# Calculated minimum direct gap and lattice parameter a across crystals of space group P31m that contain tellurium

We computed minimum direct gap and lattice parameter a with PBEsol in VASP for 9 crystals of space group P31m that contain tellurium, and the table gives the results. Unlike the other columns, the mean atomic mass needs no calculation, since the formula fixes it.

```
crystal,mean atomic mass (u),minimum direct gap (eV),a (Å)
Be5CdTe6,76.9,2.30,7.0227
Mg5CdTe6,83.3,2.06,7.9050
Zn6TeS5,56.7,1.71,6.6948
Zn5CdTe6,100.4,1.10,7.4986
Zn6Te5Se,92.4,1.08,7.3302
Zn6Te5S,88.5,1.06,7.2701
Cd6TeS5,80.2,0.88,7.2778
Hg3Pb3TeSe2S3,133.8,0.57,7.2880
Zn6Te3SeS2,76.5,0.32,7.0494
```

For the lattice parameter a, the extremes are Mg5CdTe6 (7.9050 Å) and Zn6TeS5 (6.6948 Å). As a rule, crystals with a higher mean atomic mass here also have a larger lattice parameter a, though not every pair follows it. The tendency does not hold for Hg3Pb3TeSe2S3 compared with Mg5CdTe6. Although the mean atomic mass of Hg3Pb3TeSe2S3 is higher, at 133.8 u against 83.3 u, its lattice parameter a of 7.2880 Å is smaller than the 7.9050 Å of Mg5CdTe6.